## Table of minimum direct gap, ionisation energy and electron affinity for films with (001) faces

The table below lists the minimum direct gap, ionisation energy and electron affinity of 9 films with (001) faces, all calculated with HSE06@PBE in GPAW 26.7.0. The structures themselves were not relaxed in these calculations. That step had been done earlier with PBEsol.

| crystal | crystal structure | film | minimum direct gap (eV) | ionisation energy (eV) | electron affinity (eV) |
|---|---|---|---|---|---|
| RbLiF2(001) | C2/c | 11.6 Å | 7.089 | 7.8 | 0.743 |
| HfO2(001) | rutile | 6.4 Å | 5.877 | 7.7 | 1.871 |
| SiO2(001) | P4_12_12 | 8.8 Å | 5.595 | 9.5 | 3.916 |
| KI(001) | rock salt | 10.5 Å | 4.938 | 6.4 | 1.420 |
| CsI(001) | rock salt | 7.6 Å | 4.885 | 6.1 | 1.238 |
| MgTa2O6(001) | P4_2/mnm | 18.4 Å | 4.706 | 8.8 | 4.074 |
| ZrSO(001) | P2_13 | 11.4 Å | 3.209 | 5.4 | 2.211 |
| GaN(001) | – | 8 Å, Ga at the surface | 2.900 | 5.4 | 3.985 |
| RuSe2(001) | Pa-3 | 5.9 Å | 1.203 | 5.4 | 4.194 |

Crystals with a larger minimum direct gap tend to have a higher ionisation energy as well, though not in every case. RbLiF2(001) and SiO2(001) go against this trend. RbLiF2(001) has the larger minimum direct gap (7.089 eV against 5.595 eV), yet its ionisation energy is lower, at 7.8 eV against 9.5 eV. The same thing happens with HfO2(001) and MgTa2O6(001). With 5.877 eV, HfO2(001) has the larger minimum direct gap of the two (MgTa2O6(001) has 4.706 eV), and still its ionisation energy is lower, at 7.7 eV against 8.8 eV for MgTa2O6(001). Averaged over the 4 crystals that contain oxygen, the ionisation energy is 7.9 eV. Averaged over all the others, it is 6.2 eV.